For 10 crystals that contain copper I calculated the bulk modulus, Poisson's ratio, Young's modulus and Debye temperature with MACE-MPA-0 in MACE. The results are in the table that follows.

| crystal | bulk modulus (GPa) | Poisson's ratio | Young's modulus (GPa) | elastic Debye temperature (K) |
|---|---|---|---|---|
| Ba2Cu3O5 (Cmmm) | 90.0 | 0.2813 | 118.09 | 373.87 |
| In2CuSbSe2 (I-4m2) | 46.1 | 0.3304 | 46.93 | 195.07 |
| Cu3AgRh2 (Pm) | 147.9 | 0.3337 | 147.57 | 325.86 |
| Al2CuAg (Pmm2) | 98.2 | 0.3413 | 93.50 | 320.79 |
| Cu3Ir (Pmm2) | 176.4 | 0.3579 | 150.40 | 302.27 |
| Ni3Cu2Ag3Sn4 (P2/m) | 67.0 | 0.3812 | 47.75 | 182.96 |
| Ti2TaNbCu2Ru2 (Pmm2) | 173.6 | 0.3837 | 121.13 | 290.22 |
| Mn2Cu4PtSnS8 (Amm2) | 69.2 | 0.3857 | 47.46 | 232.02 |
| Li3Cu5O4 (C2) | 80.5 | 0.4125 | 42.31 | 268.22 |
| CuHgTeS (P-4m2) | 46.7 | 0.4187 | 22.79 | 124.34 |

Of all entries, Cu3Ir shows the highest Young's modulus (150.40 GPa), while CuHgTeS shows the lowest Young's modulus (22.79 GPa). The data show a positive link between bulk modulus and Young's modulus, although some crystals may not follow it. Not every crystal fits. Compared with Ni3Cu2Ag3Sn4, Li3Cu5O4 has a higher bulk modulus (80.5 GPa versus 67.0 GPa) but a lower Young's modulus (42.31 GPa versus 47.75 GPa).